The table lists 14 crystals that contain cadmium with their volume per atom, band gap and density. We calculated these values with TM, using VASP 6.6.1. The mean atomic mass column requires no calculation. The formula alone determines it.

| crystal | volume per atom (Å³) | band gap (eV) | mean atomic mass (u) | density (g/cm³) |
|---|---|---|---|---|
| Al2GaCd3Bi3Te3 (Cm) | 32.9 | 0.0 | 122.55 | 6.191 |
| AlCdBiTe (R3m) | 32.8 | 0.3 | 118.99 | 6.017 |
| Cd3PbTe4 (Pm-3m) | 28.7 | 0.0 | 131.85 | 7.617 |
| CsCdP (P4/nmm) | 28.7 | 0.5 | 92.10 | 5.333 |
| RbCdP (P4/nmm) | 26.7 | 0.7 | 76.28 | 4.744 |
| CdS (zinc blende) | 25.2 | 1.2 | 72.23 | 4.761 |
| KCdP (P4/nmm) | 24.9 | 0.7 | 60.83 | 4.051 |
| AlCd2CuSe4 (I-4) | 24.6 | 0.7 | 78.90 | 5.327 |
| MgCdS2 (P-4m2) | 23.7 | 2.3 | 50.21 | 3.519 |
| Mg3CdS4 (P-43m) | 23.0 | 2.9 | 39.20 | 2.830 |
| Y3CdN (Pm-3m) | 22.2 | 0.0 | 78.63 | 5.888 |
| CdBiO3 (R3) | 14.5 | 0.9 | 73.88 | 8.464 |
| CdO (rock salt) | 13.2 | 0.0 | 64.20 | 8.092 |
| Zn2CdCo6Si3 (Cmmm) | 11.3 | 0.0 | 56.75 | 8.312 |

The volume per atom reaches its maximum of 32.9 Å³ for Al2GaCd3Bi3Te3. Its minimum, 11.3 Å³, belongs to Zn2CdCo6Si3. Crystals with a larger volume per atom tend to have a higher mean atomic mass. The trend is not strict. KCdP and Y3CdN run against this trend. KCdP has the larger volume per atom (24.9 Å³ against 22.2 Å³). Yet its mean atomic mass is lower (60.83 u against 78.63 u). Averaged over the 3 crystals that contain tellurium, the volume per atom is 31.5 Å³. The other crystals give a mean of 21.6 Å³. The volume per atom increases monotonically in KCdP 24.9 Å³, RbCdP 26.7 Å³, CsCdP 28.7 Å³, where one element goes down its group. These calculations do not show whether all of these crystals can be made. Some exist only on paper.